### Crystals of three elements: maximum atomic spin moment and Fermi velocity

SIESTA calculations with WC give the maximum atomic spin moment and Fermi velocity listed here for 7 crystals of three elements. The structures used here are PBE relaxations.

\begin{tabular}{lrr}
\hline
crystal & max. spin moment of an atom (μB) & mean Fermi velocity (×10⁵ m/s) \\
\hline
AlCoCu (P3m1) & 1.13 & 2.5 \\
TaNbCo2 (P4/mmm) & 1.37 & 2.6 \\
CoNi2Pt (Pmmm) & 1.84 & 2.6 \\
NbMnP2 (P-3m1) & 2.08 & 3.1 \\
Fe2TeSe (P-6m2) & 2.48 & 2.9 \\
Mn2BiSb (P-6m2) & 3.62 & 5.2 \\
Mn2ZnAu (P4/mmm) & 3.75 & 4.7 \\
\hline
\end{tabular}

Of all crystals here, Mn2ZnAu has the largest maximum atomic spin moment and AlCoCu the smallest. Crystals with a larger maximum atomic spin moment mostly have a higher Fermi velocity as well. Fe2TeSe does not fit this trend. Its maximum atomic spin moment is larger than that of NbMnP2 (2.48 μB against 2.08 μB), yet its Fermi velocity is lower (2.9 ×10⁵ m/s against 3.1 ×10⁵ m/s). Averaged over the 3 crystals that contain cobalt, the maximum atomic spin moment is 1.45 μB. The remaining crystals average 2.98 μB.